### Calculated formation energy and mean nearest-neighbour distance of crystals of space group R3m

For 10 crystals of space group R3m, I ran PBE+D3(BJ) calculations in Quantum ESPRESSO 7.5 and collected the formation energy and mean nearest-neighbour distance in the table below.

\begin{tabular}{lrr}
\hline
crystal & formation energy (eV/atom) & mean nearest-neighbour distance (Å) \\
\hline
ZnSnN2 & 0.07 & 2.05 \\
Ga2TeSe2 & -0.34 & 2.63 \\
SbAsTe2Se & -0.12 & 2.89 \\
SiPbP2 & 0.08 & 2.34 \\
BiSbSe3 & -0.33 & 2.86 \\
AlGa3Ag4Se4O4 & -0.62 & 2.36 \\
BiSb3Te6 & -0.15 & 3.05 \\
Bi3SbSe6 & -0.36 & 2.88 \\
Bi3SbTe6 & -0.20 & 3.08 \\
NaAsNF & -0.94 & 2.12 \\
\hline
\end{tabular}

NaAsNF sits at the low end with a formation energy of −0.94 eV/atom, and SiPbP2 at the high end with 0.08 eV/atom. The mean nearest-neighbour distance does not follow the formation energy in any clear way across these crystals.